Here we compare 8 oxygen vacancies in crystals that contain oxygen in terms of their gap between filled and empty levels and defect formation energy. The values were computed with PBEsol, using VASP 6.6.1.

\begin{tabular}{lrrrr}
\hline
crystal & crystal structure & defect & gap between filled and empty levels (eV) & defect formation energy (eV) \\
\hline
PbTiO3 & P2\_1/m & O vacancy (1-fold site), cell of 29 atoms & 0.774 & 4.9 \\
Cs2PbO3 & Cmcm & O vacancy (3-fold site), cell of 35 atoms & 1.437 & 1.2 \\
BaZr2PbO6 & Amm2 & O vacancy (site 4 of 4), cell of 29 atoms & 1.482 & 4.9 \\
GeSnO4 & Cmmm & O vacancy (next to 2 Ge and 1 Sn), cell of 23 atoms & 1.633 & 3.8 \\
HfSi2GeO8 & Pmm2 & O vacancy (site 4 of 8), cell of 23 atoms & 2.070 & 4.9 \\
Si3SnO8 & Cmmm & O vacancy (next to 3 Si), cell of 23 atoms & 2.207 & 6.3 \\
HfTiSi2O8 & P3 & O vacancy (site 3 of 4), cell of 35 atoms & 3.032 & 5.8 \\
Mg2AlInP2O10 & P2\_1 & O vacancy (site 5 of 10), cell of 31 atoms & 3.455 & 5.0 \\
\hline
\end{tabular}

The gap between filled and empty levels spans a range from 0.774 eV for the O vacancy in PbTiO3 to 3.455 eV for the O vacancy in Mg2AlInP2O10. Crystals with a larger gap between filled and empty levels mostly show a higher defect formation energy too, even if a few do not follow this pattern. The tendency breaks down for the O vacancy in GeSnO4 and the O vacancy in PbTiO3: the O vacancy in GeSnO4 has the larger gap between filled and empty levels of the two (1.633 eV against 0.774 eV), yet its defect formation energy (3.8 eV) is lower than that of the O vacancy in PbTiO3 (4.9 eV).

Defect energies are for neutral defects, with atoms exchanged with the pure elements.